## Results for crystals of space group P3m1 that contain carbon: lattice parameter a, elastic constant C33 and elastic constant C11

Calculations with SevenNet-0 in SevenNet yield the lattice parameter a, elastic constant C33 and elastic constant C11 of the 13 crystals of space group P3m1 that contain carbon in the table. The column of mean atomic mass is derived from the formula rather than calculated.

| crystal | a (Å) | C33 (GPa) | C11 (GPa) | mean atomic mass (u) |
|---|---|---|---|---|
| NbCr2CN2 | 2.855 | 520 | 242 | 39.5 |
| VFeC | 2.927 | 263 | 293 | 39.6 |
| Ta2WCN2 | 2.945 | 546 | 399 | 97.6 |
| Nb2WCN2 | 2.967 | 540 | 420 | 68.3 |
| Ti2Cr2SiC3 | 3.013 | 313 | 60 | 33.0 |
| TaMo3CN3 | 3.092 | 438 | 270 | 65.4 |
| NbSi5C6 | 3.123 | 393 | 353 | 25.4 |
| ZrSi5C6 | 3.168 | 391 | 351 | 25.3 |
| HfNb2CN2 | 3.190 | 430 | 423 | 67.4 |
| HfSi2C3 | 3.237 | 369 | 320 | 45.1 |
| TaNb3CN3 | 3.265 | 334 | 252 | 64.2 |
| ZrSi5Ge3C3 | 3.506 | 221 | 141 | 40.5 |
| BaSnCO | 3.834 | 116 | 111 | 71.0 |

At the extremes of elastic constant C11 stand HfNb2CN2 with 423 GPa and Ti2Cr2SiC3 with 60 GPa. A higher elastic constant C11 mostly goes with a higher elastic constant C33. A counterexample is ZrSi5C6, whose elastic constant C11 of 351 GPa is higher than the 242 GPa of NbCr2CN2, while its elastic constant C33, 391 GPa, is lower than the 520 GPa found for NbCr2CN2. VFeC and TaNb3CN3 form another exception. Although the elastic constant C11 of VFeC is higher (293 GPa against 252 GPa), its elastic constant C33 is lower (263 GPa against 334 GPa). Averaged over the 6 crystals that contain nitrogen, the elastic constant C11 is 334 GPa, against 233 GPa for the rest.